**Films that contain selenium: minimum direct gap, electron affinity and ionisation energy**

For 13 films that contain selenium, the table lists minimum direct gap, electron affinity and ionisation energy as calculated at the HSE06 level in VASP. Structural relaxation was done separately, with PBE, before these runs.

```
crystal	crystal structure	film	minimum direct gap (eV)	electron affinity (eV)	ionisation energy (eV)
Zn2SeS(11-20)	P3m1	3.9 Å	3.97	2.879	6.85
ZnCdSeS(11-20)	P3m1	8.2 Å	2.78	3.712	6.49
AlAgSe2(110)	I-42d	10.7 Å	2.66	3.867	6.46
Cd2TeSe(11-20)	P3m1	9.1 Å	2.23	3.886	6.12
Cd5Te3Se2(010)	Cm	4.6 Å	2.70	3.373	6.08
Zn2Hg2TeSe2S(11-20)	R3m	10.7 Å	1.59	4.360	5.95
Hg2SeS(10-10)	P6_3mc	3.8 Å	1.32	4.598	5.92
LuYSe2F2(11-20)	R-3m	6.1 Å	2.97	2.506	5.47
Mg2GeSe3(11-20)	P-3m1	7.9 Å	1.91	3.415	5.33
Pb2SeS(11-20)	R-3m	4.3 Å	2.49	2.968	5.29
MgPbTeSe(11-20)	R3m	6.4 Å	1.30	3.733	5.03
Sc2GeTe2Se2(100)	Imm2	8.5 Å	1.12	3.767	4.89
SnSe(001)	rock salt	12.1 Å	0.85	3.542	4.39
```

I find the largest value of ionisation energy for Zn2SeS(11-20), 6.85 eV, and the smallest for SnSe(001), 4.39 eV. On the whole, the ionisation energy rises with the minimum direct gap, though not for every pair.

LuYSe2F2(11-20) goes against this. Its minimum direct gap is larger than that of Cd2TeSe(11-20) (2.97 eV against 2.23 eV), yet its ionisation energy is lower (5.47 eV against 6.12 eV). Mean ionisation energy: 6.43 eV for the 3 crystals that contain zinc, 5.50 eV for the rest.